**Table of maximum zone-centre phonon frequency without LO shift, density, band gap and volume per atom: crystals of three elements**

The table lists maximum zone-centre phonon frequency without LO shift, density, band gap and volume per atom for 12 crystals of three elements. All values were calculated with vdW-DF-cx in SIESTA.

\begin{tabular}{lrrrrr}
\hline
crystal & structure & max. phonon at Γ, no LO shift (cm⁻¹) & density (g/cm³) & band gap (eV) & volume per atom (Å³) \\
\hline
BaSrF4 & P4/nmm & 358.1 & 4.6 & 6.7 & 17.944 \\
CuBSe2 & I-42d & 585.0 & 5.6 & 1.7 & 17.361 \\
Cd2SeS & P-4m2 & 255.2 & 5.1 & 0.8 & 27.213 \\
ScAlN2 & R-3m & 680.8 & 4.2 & 0.8 & 9.885 \\
GeSnO2 & P4/nmm & 521.2 & 5.8 & 0.8 & 16.053 \\
OsSnSe & Pmn2\_1 & 270.1 & 10.7 & 0.6 & 20.102 \\
ScPdAs & half-Heusler & 227.0 & 6.6 & 0.5 & 18.860 \\
InAgO2 & R-3m & 594.0 & 7.0 & 0.2 & 15.063 \\
Zr2CN & P4/mmm & 522.9 & 7.0 & 0.0 & 12.391 \\
CsCdSb & P4/nmm & 145.4 & 5.7 & 0.0 & 35.767 \\
Li2CuP & Heusler & 445.0 & 3.6 & 0.0 & 12.457 \\
InB3Sb4 & P-43m & 520.8 & 5.9 & 0.0 & 22.300 \\
\hline
\end{tabular}

As a rule, where the maximum zone-centre phonon frequency without LO shift is higher, the volume per atom is smaller. CuBSe2 and Li2CuP go against this. CuBSe2 has the higher maximum zone-centre phonon frequency without LO shift (585.0 cm⁻¹ against 445.0 cm⁻¹), yet its volume per atom is larger: 17.361 Å³ against 12.457 Å³. The same break shows for InAgO2 against Zr2CN. With the higher maximum zone-centre phonon frequency without LO shift, 594.0 cm⁻¹ against 522.9 cm⁻¹, InAgO2 still has a volume per atom that is larger, 15.063 Å³ against 12.391 Å³. ScAlN2 has the highest maximum zone-centre phonon frequency without LO shift in the table, 680.8 cm⁻¹. CsCdSb has the lowest, 145.4 cm⁻¹.